We list 9 crystals of space group P2/m in the table below. Each row shows the lattice parameter b and formation energy of one crystal. These values were computed with rVV10 in VASP 6.6.1.

| crystal | b (Å) | formation energy (eV/atom) |
|---|---|---|
| HfPtTe4 | 4.0883 | −0.45 |
| TiSnSe4 | 3.7376 | −0.64 |
| HfPdS4 | 3.6454 | −0.93 |
| TiPdTe4 | 4.0078 | −0.39 |
| ZrPt3Se4S4 | 3.7125 | −0.60 |
| NbPtSe4 | 3.7158 | −0.44 |
| NbPt3Se4S4 | 3.6611 | −0.45 |
| WMo3 | 4.5172 | 0.00 |
| ZrPdS4 | 3.6685 | −0.92 |

Crystals with a larger lattice parameter b mostly have a higher formation energy as well. TiSnSe4 and NbPt3Se4S4 go against this tendency. The lattice parameter b of TiSnSe4 is larger, at 3.7376 Å against 3.6611 Å. Yet its formation energy is lower, at −0.64 eV/atom against −0.45 eV/atom. Consider the 4 crystals that contain sulfur. Their lattice parameter b has a mean of 3.6719 Å. The other crystals have a mean lattice parameter b of 4.0133 Å. HfPdS4 has a lattice parameter b of 3.6454 Å, close to the 3.6611 Å of NbPt3Se4S4. Its formation energy of −0.93 eV/atom is clearly apart from the −0.45 eV/atom of NbPt3Se4S4. The lattice parameter b ranges from 3.6454 Å for HfPdS4 to 4.5172 Å for WMo3.